The table below gives the substitution energy and change in volume per atom of 10 point defects in crystals that contain copper, as calculated with r2SCAN in the unnamed code.

<table>
<tr><th>crystal</th><th>crystal structure</th><th>defect</th><th>substitution energy (eV)</th><th>change in volume (%)</th></tr>
<tr><td>CaCu2O3</td><td>Pmmn</td><td>Ag-doped, cell of 48 atoms</td><td>1.0</td><td>1.0</td></tr>
<tr><td>Co2CuS4</td><td>spinel</td><td>Ga-doped, cell of 28 atoms</td><td>-1.0</td><td>1.7</td></tr>
<tr><td>BaCu2O2</td><td>I4_1/amd</td><td>Co-doped, cell of 30 atoms</td><td>0.3</td><td>0.2</td></tr>
<tr><td>Cu3AsS4</td><td>Pmn2_1</td><td>Ni-doped, cell of 32 atoms</td><td>0.4</td><td>-0.5</td></tr>
<tr><td>Zn2AlCuTe4</td><td>I-42m</td><td>In-doped, cell of 40 atoms</td><td>0.3</td><td>1.0</td></tr>
<tr><td>MgCu2O3</td><td>Pmmn</td><td>N-doped, cell of 48 atoms</td><td>3.8</td><td>-0.1</td></tr>
<tr><td>Al3Cu2</td><td>P-3m1</td><td>Ge-doped, cell of 30 atoms</td><td>1.2</td><td>0.8</td></tr>
<tr><td>InCuO2</td><td>R-3m</td><td>Co-doped, cell of 28 atoms</td><td>1.9</td><td>-2.8</td></tr>
<tr><td>Al2CoCu</td><td>Cmmm</td><td>Au-doped, cell of 36 atoms</td><td>0.1</td><td>1.7</td></tr>
<tr><td>CdCu2SnSe4</td><td>I-42m</td><td>P-doped, cell of 32 atoms</td><td>1.0</td><td>-1.0</td></tr>
</table>

As a rule, the change in volume per atom and the substitution energy move in opposite directions in this table, although individual crystals may depart from this. An exception is found in Ge-doped Al3Cu2 and Ni-doped Cu3AsS4. The change in volume per atom of Ge-doped Al3Cu2 is larger (0.8 % against -0.5 %), but its substitution energy, at 1.2 eV, is higher than that of Ni-doped Cu3AsS4, at 0.4 eV. Averaged over the 3 crystals that contain aluminium, the change in volume per atom amounts to 1.2 %. For the others, the average is -0.2 %.